Calculated volume per atom and band gap for crystals that contain calcium

For 11 crystals that contain calcium we have calculated the volume per atom and band gap with PBE, using VASP 6.6.1, and the results are collected in the following table. Only the mean atomic mass stands apart from the calculated values, because it is determined by the formula.

```
crystal,volume per atom (Å³),band gap (eV),mean atomic mass (u)
CaLaAl8 (Cmmm),21.34,0.00,39.48
CaIrSO2 (P4/mmm),15.65,0.00,59.27
CaGa2Sb2 (R-3m),28.80,0.00,84.61
CaSc2ZrO6 (R32),12.64,3.15,31.72
CaMoGeO6 (P312),12.77,1.89,33.85
CaMgAsBr (Pmm2),33.49,1.01,54.80
Ca2TiPbO6 (Amm2),14.49,0.65,43.12
CaLi4MgSn2 (R-3m),19.91,0.00,41.20
Sr5Ca3 (I4/mmm),49.85,0.00,69.79
CaSn3Se2S2 (P4/mmm),26.05,0.00,77.28
Ba2CaSbN (P4/mmm),30.47,0.00,90.10
```

The volume per atom ranges from 12.64 Å³ for CaSc2ZrO6 up to 49.85 Å³ for Sr5Ca3. The table suggests that the volume per atom generally follows the mean atomic mass: crystals whose mean atomic mass is higher mostly have a volume per atom that is larger too. CaSn3Se2S2 is one case that doesn't fit. Its mean atomic mass of 77.28 u is higher than the 54.80 u of CaMgAsBr. Its volume per atom of 26.05 Å³ is smaller than the 33.49 Å³ of CaMgAsBr. A further exception appears when we compare CaIrSO2 with CaLaAl8. Although CaIrSO2 has a higher mean atomic mass than CaLaAl8, 59.27 u as opposed to 39.48 u, its volume per atom is smaller, at 15.65 Å³ compared with 21.34 Å³. Splitting the table into the 4 crystals that contain oxygen and those that do not, we find mean values of the volume per atom of 13.89 Å³ and 29.99 Å³ respectively.